Films with (11-20) faces that contain germanium: mean nearest-neighbour distance and surface energy

Unnamed-code calculations with PBEsol supplied the mean nearest-neighbour distance and surface energy of the 14 films with (11-20) faces that contain germanium tabulated below.

```
crystal             crystal structure    film  mean nearest-neighbour distance (Å)  surface energy (J/m²)
V2Ru3Ge2(11-20)                   R3m   8.3 Å                               2.4351                   2.30
Hf2CoCuGe2(11-20)                 R3m   8.2 Å                               2.4447                   2.27
Ti2Pt2SiGe(11-20)                 R3m   6.2 Å                               2.4674                   2.23
Si3GeSnC3(11-20)                  R3m   6.7 Å                               1.9367                   1.16
CaMgSi2Ge2(11-20)                 R3m   7.7 Å                               2.5499                   0.92
SiGe6C(11-20)                    P3m1   5.7 Å                               2.2316                   0.78
CaCdGeP2(11-20)                P6_3mc   5.9 Å                               2.4808                   0.73
Li4MgHg2Ge(11-20)                 R3m  11.4 Å                               2.7038                   0.71
SiGe2C(11-20)                    P3m1   5.2 Å                               2.0711                   0.71
SiGe2Pb(11-20)                   P3m1  10.4 Å                               2.4768                   0.67
CuGeAsSe(11-20)                   R3m   5.9 Å                               2.3640                   0.56
GeSb2Te2Se2(11-20)               R-3m   8.5 Å                               2.6485                   0.35
Ge3TeSeS(11-20)                  P3m1   7.9 Å                               2.5382                   0.29
GePb2C(11-20)                     R3m   6.1 Å                               2.1842                  -0.15
```

Between GePb2C(11-20), at -0.15 J/m², and V2Ru3Ge2(11-20), at 2.30 J/m², lie all other surface energies of the table. Across these crystals, surface energies and mean nearest-neighbour distances vary without evident connection.